### Calculated maximum gap near the Fermi level and maximum atomic spin moment of point defects in crystals that contain oxygen

This table lists the maximum gap near the Fermi level and maximum atomic spin moment of 9 point defects in crystals that contain oxygen, which I calculated with r2SCAN in VASP.

| crystal | crystal structure | defect | max. gap near the Fermi level (eV) | max. spin moment of an atom (μB) |
|---|---|---|---|---|
| BeO | wurtzite | 2.78% P | 5.00 | 0.34 |
| TiO2 | Fd-3m | Ga-doped, cell of 24 atoms | 3.84 | 0.11 |
| Li2O | antifluorite | 6.25% Cd | 3.27 | 0.16 |
| LaYP2O8 | I-4m2 | P vacancy (site 1 of 2), cell of 35 atoms | 2.82 | 0.38 |
| Mg4ZnO5 | C2/m | Ag-doped, cell of 30 atoms | 2.23 | 0.42 |
| MgZnO2 | Pm | Mg vacancy (site 3 of 3), cell of 23 atoms | 1.95 | 0.45 |
| GeSnO4 | Cmmm | 25% Ta | 1.92 | 0.58 |
| NaTi2BiO6 | R3 | Bi-on-Ti antisite (6-fold site), cell of 40 atoms | 1.26 | 0.17 |
| NiO | R-3m | As-doped, cell of 28 atoms | 0.75 | 1.56 |

The maximum atomic spin moment is largest for As-doped NiO, at 1.56 μB, and smallest for Ga-doped TiO2, at 0.11 μB. As a rule, the maximum atomic spin moment is smaller where the maximum gap near the Fermi level is larger, though not in every case. Compare Ag-doped Mg4ZnO5 with the Bi-on-Ti antisite in NaTi2BiO6. With 2.23 eV against 1.26 eV, Ag-doped Mg4ZnO5 has a larger maximum gap near the Fermi level, yet its maximum atomic spin moment of 0.42 μB is larger than the 0.17 μB of the Bi-on-Ti antisite in NaTi2BiO6.